## Calculated values of density of states near the Fermi level and maximum atomic spin moment across point defects in crystals that contain titanium

What follows is a table of density of states near the Fermi level and maximum atomic spin moment for 6 point defects in crystals that contain titanium, computed with VASP 6.6.1 at the r2SCAN+rVV10 level.

```
crystal    crystal structure                        defect  DOS within 0.4 eV of the Fermi level (states/eV per atom)  max. spin moment of an atom (μB)
TiMoTe2S2              P-6m2     W-doped, cell of 24 atoms                                                        0.6                              0.12
TiAu2                 I4/mmm                        20% Ta                                                        0.5                              0.60
Ba2TiRuO6             P4/mmm                       16.7% H                                                        0.2                              0.75
TiSe2              CdI2 type    Mo-doped, cell of 27 atoms                                                        0.3                              1.68
TiTa2Co9                P3m1                      11.1% Ru                                                        1.2                              1.89
TiMnSe3                   Cm  Ti vacancy, cell of 29 atoms                                                        0.4                              4.08
```

There is no evident connection between the maximum atomic spin moment and the density of states near the Fermi level of the crystals listed here. Of all entries, the Ti vacancy in TiMnSe3 has the largest maximum atomic spin moment, at 4.08 μB, while W-doped TiMoTe2S2 has the smallest maximum atomic spin moment, at 0.12 μB.